## Table of density, volume per atom and band gap, crystals that contain nitrogen

Calculated density, volume per atom and band gap for 16 crystals that contain nitrogen follow. Method: rSCAN, program: GPAW. Atomic masses were taken from the formulas. They are not calculation output.

```
crystal           density (g/cm³)  volume per atom (Å³)  band gap (eV)  mean atomic mass (u)
AlIn2N3 (I-4m2)             6.077                13.600            0.9                 49.77
Ga3InN4 (P-43m)             6.286                12.548            1.4                 47.50
YAl2GaN4 (P3m1)             4.481                12.441            2.7                 33.58
Al2GaInN4 (P3m1)            5.127                11.925            1.7                 36.82
Li2CN2 (I4/mmm)             1.526                11.731            4.0                 10.78
GaN (wurtzite)              5.947                11.690            2.3                 41.87
WN (wurtzite)              14.089                11.659            0.0                 98.92
ScAlN2 (P-6m2)              3.567                11.631            2.2                 24.99
HfN (rock salt)            13.823                11.562            0.0                 96.25
NbN (WC type)               8.255                10.753            0.0                 53.46
TaN (rock salt)            15.286                10.589            0.0                 97.48
Ta2VN3 (P-6m2)             12.482                10.085            0.0                 75.81
AlGa2BN4 (Pm)               4.948                 9.786            2.9                 29.16
GaN (NiAs type)             7.203                 9.651            1.8                 41.87
Ge2SiN4 (spinel)            5.838                 9.319            2.3                 32.77
AlB2N3 (I-4m2)              3.459                 7.251            3.8                 15.10
```

Density and mean atomic mass tend to rise together: where density is higher, mean atomic mass is usually higher. The tendency does not hold for GaN (NiAs type) and AlIn2N3. Despite a higher density (7.203 g/cm³ against 6.077 g/cm³), GaN (NiAs type) has a lower mean atomic mass, 41.87 u against 49.77 u. AlIn2N3 is less dense than GaN (NiAs type) although its atoms are heavier. The reason is space: its volume per atom is 13.600 Å³, against 9.651 Å³ for GaN (NiAs type). Density is mean atomic mass over volume per atom, so the extra room decides it. Mean density: 4.610 g/cm³ for the 6 crystals that contain aluminium, 9.073 g/cm³ for the rest.

Whether all of these crystals can be made is not settled by calculations of this kind. Some are known only on paper.